We ran PET-MAD-S 1.6 calculations in UPET on 9 crystals that contain hydrogen, and the table shows the resulting longitudinal speed of sound, mean nearest-neighbour distance and bulk modulus.

| crystal | structure | longitudinal speed of sound (km/s) | mean nearest-neighbour distance (Å) | bulk modulus (GPa) |
|---|---|---|---|---|
| Mg2Zn2H5F3 | Cm | 5.72 | 1.84 | 73 |
| InBH4S | F-43m | 3.92 | 1.65 | 57 |
| Sr4H7F | P-43m | 5.08 | 2.52 | 39 |
| CuH2 | rutile | 5.18 | 1.69 | 97 |
| YGaAg2H8 | I-4 | 3.79 | 1.82 | 50 |
| Cs2LiGaH6 | P-3m1 | 3.08 | 2.07 | 18 |
| Sr2AsH | P4/mmm | 4.37 | 2.71 | 38 |
| CsNaGeH6 | F-43m | 3.09 | 1.93 | 20 |
| LiAgH3 | R3c | 4.35 | 1.90 | 48 |

On the whole, the bulk modulus follows the longitudinal speed of sound: where the longitudinal speed of sound is higher, the bulk modulus tends to be higher too. The tendency does not hold for Sr4H7F and InBH4S. Although the longitudinal speed of sound of Sr4H7F is higher (5.08 km/s against 3.92 km/s), its bulk modulus is lower than that of InBH4S (39 GPa against 57 GPa). Likewise, Sr2AsH has a higher longitudinal speed of sound than YGaAg2H8, with 4.37 km/s against 3.79 km/s, and still its bulk modulus of 38 GPa is lower than the 50 GPa found for YGaAg2H8. The highest longitudinal speed of sound in the table belongs to Mg2Zn2H5F3 (5.72 km/s), and the lowest to Cs2LiGaH6 (3.08 km/s). Sr4H7F and CuH2 have nearly the same longitudinal speed of sound, 5.08 km/s and 5.18 km/s, yet their bulk modulus differs clearly, at 39 GPa and 97 GPa.